This table covers 11 films that contain copper. Its columns show the density of states near the Fermi level and work function. Each value is the result of a calculation with AM05, done in SIESTA. These calculations start from structures that were already relaxed with PBEsol.

| crystal | crystal structure | film | DOS within 0.2 eV of the Fermi level (states/eV per atom) | work function (eV) |
|---|---|---|---|---|
| NiCu(10-10) | R-3m | 5.0 Å | 1.184 | 4.60 |
| MnCo2Ni2CuPt2(110) | – | 8 Å, Cu at the surface | 1.151 | 4.90 |
| CoCu(100) | C2/m | 12.1 Å | 0.923 | 4.77 |
| TiCuRuW(110) | P4mm | 4.4 Å | 0.908 | 3.76 |
| LaCu2(10-11) | P6/mmm | 13.2 Å | 0.729 | 2.76 |
| SrCu2O3(100) | Pmmn | 5.9 Å | 0.570 | 3.84 |
| ZrCuSi2(100) | P4/nmm | 7.3 Å | 0.567 | 4.10 |
| CoCuSi2(010) | Pmc2_1 | 11.3 Å | 0.498 | 3.88 |
| Al2Cu(110) | Pmmm | 8.7 Å | 0.408 | 4.11 |
| AlCu(10-10) | R-3m | 4.8 Å | 0.370 | 4.25 |
| Al2CuPt(001) | P2_1 | 4.8 Å | 0.347 | 4.46 |

NiCu(10-10) has the highest density of states near the Fermi level in the table, at 1.184 states/eV per atom. Al2CuPt(001) has the lowest, at 0.347 states/eV per atom. Does the density of states near the Fermi level follow the work function here? Not in any clear way. The 3 crystals that contain aluminium have a mean density of states near the Fermi level of 0.375 states/eV per atom. The others average 0.816 states/eV per atom.